## Elastic constant C13, shear modulus, mean nearest-neighbour distance and elastic constant C11 for a set of crystals of space group P3m1

Below, 14 crystals of space group P3m1 are listed together with their elastic constant C13, shear modulus, mean nearest-neighbour distance and elastic constant C11. All values were obtained from calculations with PET-MAD-S 1.6 in UPET.

| crystal | C13 (GPa) | shear modulus (GPa) | mean nearest-neighbour distance (Å) | C11 (GPa) |
|---|---|---|---|---|
| ScAl2Ga3N6 | 103 | 84.55 | 1.931 | 332.2 |
| TaNb2Si3C6 | 116 | 114.28 | 1.960 | 376.4 |
| AlInSbN | 48 | 30.73 | 2.155 | 103.7 |
| Ta3MoC2 | 165 | 109.69 | 2.166 | 413.7 |
| NbW3CN3 | 181 | 138.63 | 2.173 | 478.4 |
| Al2AsP | 32 | 43.95 | 2.401 | 139.5 |
| Zn2CdHgS4 | 46 | 20.90 | 2.410 | 89.2 |
| MgZnCd2S4 | 43 | 19.57 | 2.432 | 86.7 |
| ZnCdHgSe3 | 35 | 17.70 | 2.560 | 76.0 |
| Ga5GePb2 | 33 | 15.30 | 2.629 | 72.3 |
| Al3In3Sb5As | 28 | 24.17 | 2.689 | 83.1 |
| Cd5HgTe4Se2 | 29 | 10.69 | 2.750 | 55.0 |
| Al2GaBi3 | 22 | 24.02 | 2.756 | 82.0 |
| GaInBi2 | 19 | 17.81 | 2.798 | 63.5 |

With 2.798 Å, the mean nearest-neighbour distance of GaInBi2 is the largest in the table. That of ScAl2Ga3N6, 1.931 Å, is the smallest. A general tendency is observed for the mean nearest-neighbour distance to fall as the elastic constant C13 rises. The tendency is not followed by NbW3CN3 and ScAl2Ga3N6. Although the elastic constant C13 of NbW3CN3 is higher (181 GPa against 103 GPa), its mean nearest-neighbour distance is larger than that of ScAl2Ga3N6 (2.173 Å against 1.931 Å).